# Table of defect formation energy and maximum shift of a host atom for point defects in crystals that contain sulfur

Here are 11 point defects in crystals that contain sulfur with their defect formation energy and maximum shift of a host atom. The values come from PBE+D3(BJ) calculations run in GPAW 26.7.0.

```
crystal     crystal structure                                                                        defect  defect formation energy (eV)  max. shift of a host atom (Å)
Sn3Se5S                  P3m1                              S-on-Se antisite (site 2 of 5), cell of 36 atoms                        −0.283                           0.04
TaMoS4                  P-6m2                                    S vacancy (next to 3 Mo), cell of 23 atoms                         3.570                           0.06
ZrHfSeS3                 P3m1                                     S vacancy (site 2 of 3), cell of 23 atoms                         4.348                           0.07
Ga4TeSeS2                P3m1                              Te-on-S antisite (site 1 of 2), cell of 32 atoms                         0.848                           0.11
Ga2TeS                  P-6m2  Ga-on-S antisite, +1.5% biaxial strain in the (0001) plane, cell of 32 atoms                         2.587                           0.13
Mo2SeS3                  P3m1                              S-on-Mo antisite (next to 6 S), cell of 24 atoms                         6.188                           0.14
NbS2Cl2                  C2/m                                            S-on-Cl antisite, cell of 30 atoms                         1.593                           0.15
HfSeS                    P2/m                           Hf vacancy (next to 2 S and 4 Se), cell of 23 atoms                         7.753                           0.18
WMo3Se5S3                P3m1                             Se-on-Mo antisite (site 1 of 3), cell of 36 atoms                         5.353                           0.20
GaIn3Se2S2               P3m1                                     S vacancy (site 1 of 2), cell of 31 atoms                         2.535                           0.23
GeS2                 P4_2/nmc                                              O interstitial, cell of 25 atoms                        −0.299                           0.61
```

The highest defect formation energy belongs to the Hf vacancy in HfSeS (7.753 eV), the lowest to the O interstitial in GeS2 (−0.299 eV). Sorting by defect formation energy tells little about maximum shift of a host atom. The two look unrelated in this set. For the 3 crystals that contain molybdenum, the defect formation energy averages 5.037 eV. The others average 2.385 eV.